### Crystals with the wurtzite structure: band gaps

The band gaps given here for 8 crystals with the wurtzite structure are computed values. They come from rSCAN calculations carried out with Quantum ESPRESSO. The crystal structures were relaxed beforehand with PBEsol. The mean atomic mass is not a calculated result. It follows directly from the chemical formula.

| crystal | mean atomic mass (u) | band gap (eV) |
|---|---|---|
| AuH | 99 | 0.0 |
| CdS | 72 | 1.5 |
| AgH | 54 | 1.1 |
| ZnS | 49 | 2.8 |
| CuH | 32 | 0.9 |
| AlN | 20 | 4.7 |
| SiC | 20 | 2.7 |
| BN | 12 | 5.8 |

There is an inverse tendency between mean atomic mass and band gap. Crystals with a higher mean atomic mass mostly show a smaller band gap. The trend does not hold for CdS and CuH. CdS has a higher mean atomic mass than CuH (72 u and 32 u). Its band gap of 1.5 eV is still larger than the 0.9 eV of CuH. Along CuH 0.9 eV, AgH 1.1 eV, AuH 0.0 eV, the band gap goes up at some steps and down at others. Only one element changes, moving down a single group. The band gap of BN is the largest in this set, at 5.8 eV. At the other end, AuH has a band gap of 0.0 eV.